Calculated density of states near the Fermi level and mean nearest-neighbour distance are given below for 8 films with (001) faces. All values were obtained with PBE+D3(BJ) using CP2K.

| crystal | crystal structure | film | DOS within 0.2 eV of the Fermi level (states/eV per atom) | mean nearest-neighbour distance (Å) |
|---|---|---|---|---|
| SrCuO2(001) | Cmcm | 5.9 Å | 0.72 | 2.047 |
| Cu(001) | – | 7 Å, Cu at the surface | 0.35 | 2.529 |
| CuSn(001) | – | 7 Å, Sn at the surface | 0.28 | 2.530 |
| CuSb(001) | – | 7 Å, Sb at the surface | 0.29 | 2.530 |
| AlCu(001) | – | 7 Å, Al at the surface | 0.48 | 2.530 |
| Al4Cu(001) | – | 12 Å, Al at the surface | 0.39 | 2.630 |
| Al3InCu(001) | – | 12 Å, In at the surface | 0.45 | 2.660 |
| CaSi(001) | Cmcm | 3.9 Å | 1.23 | 2.681 |

Of the crystals listed, CaSi(001) has the largest mean nearest-neighbour distance (2.681 Å) and SrCuO2(001) the smallest (2.047 Å). No clear trend links the density of states near the Fermi level to the mean nearest-neighbour distance among these crystals.